The table lists the distance to the site's neighbours, change in volume per atom and maximum gap near the Fermi level of 9 palladium-doped crystals that contain oxygen, calculated with PBE in VASP.

```
crystal    crystal structure                      defect  mean distance to neighbours (Å)  change in volume (%)  max. gap near the Fermi level (eV)
Li2HfWO6                  R3  Pd-doped, cell of 40 atoms                           2.2331                 2.262                               0.600
Li2TaNbO6                 R3  Pd-doped, cell of 40 atoms                           2.3476                 2.126                               0.900
SiGeO4                  Cmmm  Pd-doped, cell of 24 atoms                           1.9735                 1.636                               0.803
HfTiO4                  Pmma  Pd-doped, cell of 24 atoms                           2.0261                 0.767                               1.037
HfO2                I4_1/amd  Pd-doped, cell of 30 atoms                           2.0411                -1.129                               2.295
SnO2                I4_1/amd  Pd-doped, cell of 30 atoms                           2.0366                -1.195                               1.143
Zr3HfO8                 Immm  Pd-doped, cell of 24 atoms                           2.0593                -1.753                               1.536
ZrO2                    Pnma  Pd-doped, cell of 24 atoms                           1.9822                -3.883                               1.721
TiO2                    Pnma  Pd-doped, cell of 24 atoms                           1.9647                -4.447                               1.056
```

Of the crystals listed, Pd-doped HfO2 has the largest maximum gap near the Fermi level (2.295 eV) and Pd-doped Li2HfWO6 the smallest (0.600 eV). As a rule, though not always, a larger change in volume per atom comes with a smaller maximum gap near the Fermi level. The tendency does not hold for Pd-doped HfO2 and Pd-doped TiO2. Although Pd-doped HfO2 has a larger change in volume per atom (-1.129 %, against -4.447 % for Pd-doped TiO2), its maximum gap near the Fermi level of 2.295 eV is larger than the 1.056 eV of Pd-doped TiO2.